# Effective hole mass, static permittivity and refractive index of crystals that contain sulfur

This table covers 17 crystals that contain sulfur. For each one it gives the effective hole mass, static permittivity and refractive index. We calculated these with PBEsol, using VASP.

```
crystal     structure  hole mass (mₑ)  static relative permittivity  long-wavelength refractive index
NbAg3Te3S         R3m            0.38                           8.0                             2.748
Be6Te5S            Cm            0.31                           8.6                             2.710
SiSnSe2S2          C2            0.63                          10.1                             2.598
MgSc2S4        spinel            0.54                          15.6                             2.571
Zn4SeS3            Pm            0.38                           9.2                             2.510
MgZn2Se2S       I-4m2            0.35                           8.9                             2.452
MgZn3Cd2S6       P31m            0.46                           8.8                             2.396
MgZn2SeS2        Imm2            0.42                           8.6                             2.380
MgZn4S5           I-4            0.41                           8.5                             2.368
NaLuS2           R-3m            0.48                          13.3                             2.347
Mg4Te3S            Cm            0.50                           8.1                             2.320
Mg2Cd2SeS3       Amm2            0.44                           8.2                             2.298
Sr2MgS3         P-3m1            0.48                          13.3                             2.289
Sr4SeS3         Pm-3m            0.46                          11.8                             2.237
SrS         rock salt            0.49                          11.4                             2.207
Na3AsS4       P-42_1c            0.94                          10.8                             2.182
KS              P-62m            1.74                           5.8                             1.798
```

We see no clear link between the static permittivity and the effective hole mass here. Taking only the 3 crystals that contain strontium, the mean static permittivity is 12.2. Taking all the others, it is 9.5.